### Calculated Young's modulus, bulk modulus and maximum zone-centre phonon frequency without LO shift for crystals that contain nitrogen

Here I have collected Young's modulus, bulk modulus and maximum zone-centre phonon frequency without LO shift for 17 crystals that contain nitrogen. All values were calculated with SevenNet-0, using SevenNet 0.13.0.

```
crystal,Young's modulus (GPa),bulk modulus (GPa),"max. phonon at Γ, no LO shift (cm⁻¹)"
ZnSiN2 (R3m),202.32,177.09,946
MgZnGa4N4F4 (F-43m),48.72,104.87,610
Hf2Ti3C2N3 (Cm),336.49,258.77,665
Ti4TaCN4 (Imm2),356.07,284.41,591
AlGaInN3 (P3m1),195.69,162.87,709
Li2Cd2PN (R3m),31.67,63.46,373
YAlN2 (P3m1),84.80,117.25,667
ZrTiVN3 (I4mm),251.96,251.74,481
VMo2N3 (P-3m1),379.60,367.92,691
Zr2HfCN2 (I4mm),301.41,242.14,573
ZrHfNb2N4 (P2/m),181.63,256.71,453
Cd2Ge2N3Cl3 (R3),53.15,60.11,709
Sc4InN5 (R3m),127.12,141.28,626
TiCrN2 (P4/mmm),242.68,319.17,349
VWN2 (P-3m1),364.75,373.55,603
Ta6CN2 (P312),217.80,280.74,549
V2CrWN4 (P-3m1),201.27,281.45,658
```

On the whole, the Young's modulus rises with the bulk modulus: where the bulk modulus is higher, the Young's modulus is mostly higher too. Compare V2CrWN4 and Zr2HfCN2: bulk modulus 281.45 GPa and 242.14 GPa, Young's modulus 201.27 GPa and 301.41 GPa. Here the crystal with the higher bulk modulus has the lower Young's modulus, against the trend. Whether all of these crystals can be made is not something these calculations can tell. Some exist only on paper.